**Maximum zone-centre phonon frequency without LO shift and mean nearest-neighbour distance of crystals of space group Pmmm**

I calculated the maximum zone-centre phonon frequency without LO shift and mean nearest-neighbour distance of 13 crystals of space group Pmmm with PET-OMAD-S, using UPET, and collected the results in the following table.

```
crystal       max. phonon at Γ, no LO shift (cm⁻¹)  mean nearest-neighbour distance (Å)
ZrWO4F2                                     943.29                                1.924
MoSnO4F2                                    926.14                                1.901
Na3Cu3AsN                                   891.95                                2.210
Li3Cu3AsN                                   884.03                                2.042
TiNb7N8                                     615.47                                2.164
Nb7MoN8                                     610.10                                2.173
Pt3PbS4                                     443.35                                2.368
Zr2SiGe                                     326.48                                2.743
Hf2SiGe                                     320.38                                2.709
Na6TeC                                      313.76                                2.648
Ta2NbWGe8                                   242.24                                2.725
Ca6As2Br3Cl3                                233.53                                2.864
Ge8Te7S                                     171.73                                2.867
```

The mean nearest-neighbour distance ranged from 1.901 Å for MoSnO4F2 to 2.867 Å for Ge8Te7S. Crystals with a higher maximum zone-centre phonon frequency without LO shift tended to have a smaller mean nearest-neighbour distance. The trend was broken by Na3Cu3AsN and TiNb7N8: although the maximum zone-centre phonon frequency without LO shift of Na3Cu3AsN (891.95 cm⁻¹) was higher than that of TiNb7N8 (615.47 cm⁻¹), its mean nearest-neighbour distance (2.210 Å) was larger than that of TiNb7N8 (2.164 Å). A second departure from the tendency appeared for Zr2SiGe against Na6TeC. The higher maximum zone-centre phonon frequency without LO shift belonged to Zr2SiGe (326.48 cm⁻¹, compared with 313.76 cm⁻¹ for Na6TeC), but the mean nearest-neighbour distance we calculated for Zr2SiGe (2.743 Å) is larger than that for Na6TeC (2.648 Å). Whether each of these crystals can be made was not shown by these calculations, and a few of them exist only on paper.